The table below lists the maximum zone-centre phonon frequency without LO shift, net spin moment per atom and formation energy of 6 crystals of space group Cmmm, all calculated with PBE in GPAW.

| crystal | max. phonon at Γ, no LO shift (cm⁻¹) | net moment per atom (μB) | formation energy (eV/atom) |
|---|---|---|---|
| MgNiF4 | 496 | 0.33 | −2.590 |
| NbMn | 267 | 0.34 | 0.083 |
| MnNiF4 | 428 | 0.50 | −1.995 |
| TaCrO4 | 760 | 0.50 | −2.428 |
| MnNiCl4 | 280 | 0.50 | −0.846 |
| MgMnF4 | 473 | 0.83 | −2.886 |

As a rough rule, crystals with a higher formation energy here tend to have a lower maximum zone-centre phonon frequency without LO shift, though not in every case. Compare TaCrO4 with MgMnF4. Although TaCrO4 has the higher formation energy, −2.428 eV/atom against −2.886 eV/atom, its maximum zone-centre phonon frequency without LO shift of 760 cm⁻¹ is higher than that of MgMnF4, 473 cm⁻¹. The maximum zone-centre phonon frequency without LO shift ranges from 267 cm⁻¹ for NbMn up to 760 cm⁻¹ for TaCrO4.